The table lists the volume per atom, maximum atomic spin moment and formation energy of 8 crystals that contain antimony, all calculated with PBE+U in VASP.

| crystal | volume per atom (Å³) | max. spin moment of an atom (μB) | formation energy (eV/atom) |
|---|---|---|---|
| VCd2SbO6 (Cmc2_1) | 14.0 | 1.84 | -1.69 |
| MnSbO3F (P2_1/c) | 13.1 | 4.60 | -2.12 |
| Fe2IrSbO6 (Cmc2_1) | 16.5 | 3.73 | -1.31 |
| Mn2Co2Sb2O9 (P-3c1) | 11.7 | 4.59 | -1.78 |
| Al2Ni2Sb2O9 (Pbam) | 13.1 | 1.68 | -2.05 |
| MnPb2Sb6O18 (R3m) | 13.2 | 4.69 | -1.80 |
| NiSb2O4 (P4_2/mbc) | 15.6 | 1.79 | -1.63 |
| CrSb6P2O16 (C2) | 14.2 | 2.89 | -2.04 |

Of all entries, Fe2IrSbO6 shows the highest formation energy (-1.31 eV/atom), while MnSbO3F shows the lowest formation energy (-2.12 eV/atom). On the whole, the crystals with the larger volume per atom also have the higher formation energy. The tendency fails for CrSb6P2O16 against Mn2Co2Sb2O9: the volume per atom of CrSb6P2O16 is larger (14.2 Å³ versus 11.7 Å³), and still its formation energy is lower (-2.04 eV/atom versus -1.78 eV/atom).